# Bulk modulus, elastic constant C11 and density of crystals of two elements

For 18 crystals of two elements, the bulk modulus, elastic constant C11 and density were obtained from MACE-MPA-0 calculations carried out with MACE, and the results are collected in the following table.

| crystal | structure | bulk modulus (GPa) | C11 (GPa) | density (g/cm³) |
|---|---|---|---|---|
| TaNb3 | Pm-3n | 182.5 | 253 | 10.219 |
| FeRh | CsCl type | 198.1 | 230 | 9.604 |
| Co2Cu | P-6m2 | 168.6 | 291 | 8.892 |
| TaPt3 | Cu3Au type | 243.0 | 329 | 20.053 |
| Nb3W5 | Im-3m | 302.5 | 511 | 14.829 |
| AlN | zinc blende | 206.5 | 299 | 3.178 |
| Nb3Cd | Pm-3n | 119.5 | 201 | 8.762 |
| Na3P | ReO3 type | 13.8 | 37 | 1.012 |
| Si7Sn | P-43m | 81.3 | 122 | 2.946 |
| Y2O3 | Ia-3 | 136.7 | 210 | 4.892 |
| CrSn2 | P6_422 | 42.0 | 58 | 7.294 |
| GaNi | CsCl type | 154.4 | 168 | 8.584 |
| Ni3Cu4 | I4/mmm | 155.3 | 271 | 8.858 |
| LaGa3 | Cu3Au type | 56.2 | 100 | 6.473 |
| AlAs | zinc blende | 85.6 | 115 | 3.620 |
| Si9Ge | I-4m2 | 84.3 | 159 | 2.613 |
| Mn2Si5 | P4/mmm | 148.7 | 229 | 4.365 |
| NdB6 | Pm-3m | 200.0 | 404 | 4.832 |

- A higher elastic constant C11 is usually accompanied by a higher bulk modulus in this table.
- Not every crystal fits. Co2Cu has a higher elastic constant C11 than FeRh (291 GPa against 230 GPa), but a lower bulk modulus (168.6 GPa against 198.1 GPa).
- The same irregularity appears in the comparison of Y2O3 with GaNi, where Y2O3 combines the higher elastic constant C11 (210 GPa, against 168 GPa) with a bulk modulus that is lower (136.7 GPa, against 154.4 GPa).
- Those 3 crystals in the table that contain niobium average 322 GPa in elastic constant C11, while the others average 201 GPa.
- The extremes of the elastic constant C11 in this set are Nb3W5, at 511 GPa, and Na3P, at 37 GPa, the former being the highest and the latter the lowest.